Minimum optical phonon frequency, bulk modulus and density for a set of crystals of space group R-3m that contain phosphorus

For 6 crystals of space group R-3m that contain phosphorus, the table gives minimum optical phonon frequency, bulk modulus and density. The values come from r2SCAN calculations run in the unnamed plane-wave code.

\begin{tabular}{lrrr}
\hline
crystal & min. optical phonon at Γ (cm⁻¹) & bulk modulus (GPa) & density (g/cm³) \\
\hline
In2SbP & 77.4 & 66 & 6.513 \\
In2AsP & 85.4 & 78 & 6.380 \\
CsCd4P3 & 37.0 & 44 & 5.328 \\
Al2AsP & 130.0 & 99 & 3.879 \\
Al2PN & 197.2 & 158 & 3.472 \\
K4CdP2 & 52.2 & 18 & 2.174 \\
\hline
\end{tabular}

The highest bulk modulus in the table belongs to Al2PN, at 158 GPa, and the lowest to K4CdP2, at 18 GPa. On the whole, bulk modulus follows minimum optical phonon frequency: where the minimum optical phonon frequency is higher, the bulk modulus tends to be higher. The trend does not hold for K4CdP2 and CsCd4P3. Although the minimum optical phonon frequency of K4CdP2 is higher (52.2 cm⁻¹ versus 37.0 cm⁻¹), its bulk modulus is lower (18 GPa versus 44 GPa).